Calculated values of volume per atom and net spin moment per atom: crystals of four elements

The table lists the volume per atom and net spin moment per atom of 14 crystals of four elements, calculated with PBE+U in VASP.

\begin{tabular}{lrr}
\hline
crystal & volume per atom (Å³) & net moment per atom (μB) \\
\hline
Na3Eu3GeAs4 (P6\_3mc) & 27.9 & 1.94 \\
SrGdMn2O6 (Cmmm) & 11.7 & 1.40 \\
La3GdAsP7 (Cc) & 22.8 & 0.58 \\
Mn3Pd4O6F6 (I-43m) & 15.4 & 0.41 \\
CoNiAg2F7 (C2/m) & 13.3 & 0.36 \\
CrAg2OF4 (Cmc2\_1) & 15.2 & 0.25 \\
Ca2MnP2O9 (C2/c) & 11.4 & 0.21 \\
Zr2NiCu2F14 (C2/m) & 13.9 & 0.10 \\
Ca3ScNiO6 (R-3c) & 12.1 & 0.09 \\
Ba4TaFeO8 (Cmmm) & 16.1 & 0.00 \\
Li3V4CuO12 (C2) & 16.3 & 0.00 \\
CrTlS2O8 (P321) & 15.9 & 0.00 \\
Li4NiAuO5 (Cmcm) & 10.4 & 0.00 \\
Na2Ni2Sb2O7 (C2/m) & 17.9 & 0.00 \\
\hline
\end{tabular}

The 10 crystals that contain oxygen have a mean net spin moment per atom of 0.24 μB. For the remainder the mean is 0.74 μB. Knowing the net spin moment per atom of a crystal in this set gives little indication of its volume per atom.